We calculated band gaps for 8 crystals that contain phosphorus. The method was HSE06, and the program was VASP. All structures come from an earlier relaxation with r2SCAN. The mean atomic mass column is derived from the formula alone.

```
crystal    structure  mean atomic mass (u)  band gap (eV)
CaMg2PN       P4/mmm                    27           0.90
Al7InP8        P-3m1                    34           0.00
Al4GaAsP4        R3m                    38           2.11
Sn2PN3          P2_1                    52           0.48
Ga4SbAsP2      I-42m                    67           1.36
CdSnP2         I-42d                    73           1.18
SiPbP2         I-42d                    74           0.29
MgAuP         P4/nmm                    84           0.00
```

Between the band gap and the mean atomic mass, this table shows no clear connection.